## Computed values of maximum gap near the Fermi level and distance to the site's neighbours in point defects in crystals that contain zirconium

VASP 6.6.1 was used with r2SCAN to calculate maximum gap near the Fermi level and distance to the site's neighbours. The calculations cover 12 point defects in crystals that contain zirconium. The table below gives the results.

```
crystal     crystal structure                      defect  max. gap near the Fermi level (eV)  mean distance to neighbours (Å)
ZrHfO4                  P-4m2                       25% Y                                4.68                             2.30
ZrHfGe2O8                 I-4                    12.5% Ga                                4.53                             1.86
Ba2ZrHfO6               Fm-3m   K-doped, cell of 40 atoms                                4.02                             3.01
Ba3Zr2O7               I4/mmm                    14.3% Cl                                3.27                             2.69
Li2ZrTeO6                  R3  Hg-doped, cell of 40 atoms                                3.22                             2.18
Sr2ZrTiO6                I4/m  Ca-doped, cell of 40 atoms                                3.14                             2.82
ZrO2                   P2_1/c  Ni-doped, cell of 24 atoms                                2.65                             2.09
ZrSiGeSnO8                 Pm                     12.5% N                                1.67                             2.00
Zr2HfTiO8                C222                     4.17% N                                1.59                             2.13
ZrHfS4                      –             16.7% Ta, sheet                                1.33                             2.47
BaZrO3       cubic perovskite  As-doped, cell of 40 atoms                                1.30                             2.48
ZrCoSb           half-Heusler   S-doped, cell of 24 atoms                                1.18                             2.56
```

For K-doped Ba2ZrHfO6, the distance to the site's neighbours is 3.01 Å. No other crystal in the table reaches this value. At the other end, ZrHfGe2O8 with 12.5% Ga has the smallest distance to the site's neighbours, 1.86 Å. In this table, the distance to the site's neighbours and the maximum gap near the Fermi level show no clear relation. Of the crystals in the table, 3 contain barium. Their mean distance to the site's neighbours is 2.73 Å. For the rest the mean is 2.27 Å.